### Table of electron affinity, minimum direct gap and ionisation energy for sheets that contain magnesium

The table lists the electron affinity, minimum direct gap and ionisation energy of 8 sheets that contain magnesium. All values were calculated with LDA in GPAW 26.7.0. A relaxation with PBE+D3(BJ) preceded these calculations.

```json
[
  {"crystal": "Mg4H2O5", "form": "2 layers", "electron affinity (eV)": 1.1, "minimum direct gap (eV)": 2.7, "ionisation energy (eV)": 3.84},
  {"crystal": "MgHgI4", "form": "2 layers", "electron affinity (eV)": 4.4, "minimum direct gap (eV)": 1.7, "ionisation energy (eV)": 6.11},
  {"crystal": "MgZnI4", "form": "2 layers", "electron affinity (eV)": 4.5, "minimum direct gap (eV)": 2.1, "ionisation energy (eV)": 6.38},
  {"crystal": "MgI2", "form": "2 layers", "electron affinity (eV)": 3.0, "minimum direct gap (eV)": 3.8, "ionisation energy (eV)": 6.64},
  {"crystal": "MgZnBr4", "form": "3 layers", "electron affinity (eV)": 4.1, "minimum direct gap (eV)": 3.4, "ionisation energy (eV)": 7.39},
  {"crystal": "MgZnCl4", "form": "4 layers", "electron affinity (eV)": 3.9, "minimum direct gap (eV)": 4.2, "ionisation energy (eV)": 8.04},
  {"crystal": "MgCdCl4", "form": "single layer", "electron affinity (eV)": 4.1, "minimum direct gap (eV)": 4.1, "ionisation energy (eV)": 8.23},
  {"crystal": "MgCl2", "form": "single layer", "electron affinity (eV)": 2.6, "minimum direct gap (eV)": 5.8, "ionisation energy (eV)": 8.40}
]
```

The largest minimum direct gap belongs to MgCl2, at 5.8 eV. The smallest minimum direct gap belongs to MgHgI4, at 1.7 eV. There is a positive tendency. Where the minimum direct gap is larger, the ionisation energy is mostly higher too. An exception: Mg4H2O5 has a larger minimum direct gap than MgHgI4 (2.7 eV against 1.7 eV). Its ionisation energy is lower all the same (3.84 eV against 6.11 eV). Of the crystals listed, 3 contain chlorine. Mean minimum direct gap: 4.7 eV. Mean for the remainder: 2.7 eV.